## Films with (100) faces: mean nearest-neighbour distance, band gap and electron affinity

The table lists the mean nearest-neighbour distance, band gap and electron affinity of 8 films with (100) faces. All values were calculated with PBEsol in GPAW 26.7.0.

| crystal | crystal structure | film | mean nearest-neighbour distance (Å) | band gap (eV) | electron affinity (eV) |
|---|---|---|---|---|---|
| Al4GaAs5(100) | Imm2 | 4.0 Å | 2.4016 | 1.83 | 3.75 |
| AlGa2Sb3(100) | Imm2 | 4.3 Å | 2.6065 | 1.11 | 3.85 |
| Al2GaAs3(100) | I-4m2 | 8.0 Å | 2.4430 | 1.01 | 4.25 |
| BaZnAsF(100) | P4/nmm | 8.4 Å | 2.5029 | 0.95 | 2.67 |
| In3SbAs2(100) | I-4m2 | 6.6 Å | 2.6690 | 0.16 | 4.55 |
| RbTlO(100) | P4/nmm | 10.2 Å | 2.2830 | 0.67 | 2.79 |
| HfO2(100) | – | 7 Å, O at the surface | 2.0156 | 3.60 | 2.17 |
| HfTiO4(100) | P2_1 | 9.7 Å | 1.9463 | 2.37 | 4.94 |

The mean nearest-neighbour distance and the band gap tend to move in opposite directions. There may be exceptions. Compare AlGa2Sb3(100) with RbTlO(100). AlGa2Sb3(100) has a mean nearest-neighbour distance of 2.6065 Å, RbTlO(100) one of 2.2830 Å. Still, AlGa2Sb3(100) has a larger band gap, with 1.11 eV against 0.67 eV.